**The maximum shift of a host atom and defect formation energy of point defects in crystals that contain gold**

The table below lists the calculated maximum shift of a host atom and defect formation energy of 12 point defects in crystals that contain gold. All values were obtained with PET-OMat-S in UPET 0.3.1.

| crystal | crystal structure | defect | max. shift of a host atom (Å) | defect formation energy (eV) |
|---|---|---|---|---|
| Au2Pd | I4/mmm | Pd interstitial, cell of 28 atoms | 1.12 | 5.5 |
| CrAuS2 | R-3m | C interstitial, cell of 33 atoms | 1.02 | 3.7 |
| Au5Sb | R32 | N interstitial, cell of 25 atoms | 0.39 | 2.9 |
| Zr3Au | Pm-3n | C interstitial, cell of 33 atoms | 0.36 | 1.2 |
| InAuSe2 | – | Au vacancy, sheet, cell of 35 atoms | 0.31 | -0.7 |
| Zr4CoAu | I422 | Co-on-Au antisite, cell of 24 atoms | 0.16 | 0.2 |
| MnAlAu2 | Heusler | Mn vacancy, cell of 31 atoms | 0.12 | 0.1 |
| Au | hcp | C interstitial, cell of 37 atoms | 0.10 | 3.7 |
| Ti2AuPt | P4/mmm | Pt-on-Ti antisite, cell of 32 atoms | 0.09 | 0.0 |
| Li3Au | Fm-3m | Au-on-Li antisite (next to 8 Li), cell of 32 atoms | 0.07 | -1.3 |
| LaAu2 | Imma | H interstitial, cell of 25 atoms | 0.05 | 0.2 |
| InAg9AuSn | P4mm | Au-on-Ag antisite (next to 8 Ag, 2 Au and 2 Sn), cell of 24 atoms | 0.03 | -0.1 |

There is a general tendency for the defect formation energy to be higher where the maximum shift of a host atom is larger. The tendency does not hold everywhere. For the Au vacancy in InAuSe2, the maximum shift of a host atom is 0.31 Å, above the 0.05 Å of the H interstitial in LaAu2, but the defect formation energy of the Au vacancy in InAuSe2, -0.7 eV, is lower than that of the H interstitial in LaAu2, 0.2 eV. Of all the entries, the Pd interstitial in Au2Pd shows the largest maximum shift of a host atom and the Au-on-Ag antisite in InAg9AuSn the smallest: 1.12 Å against 0.03 Å.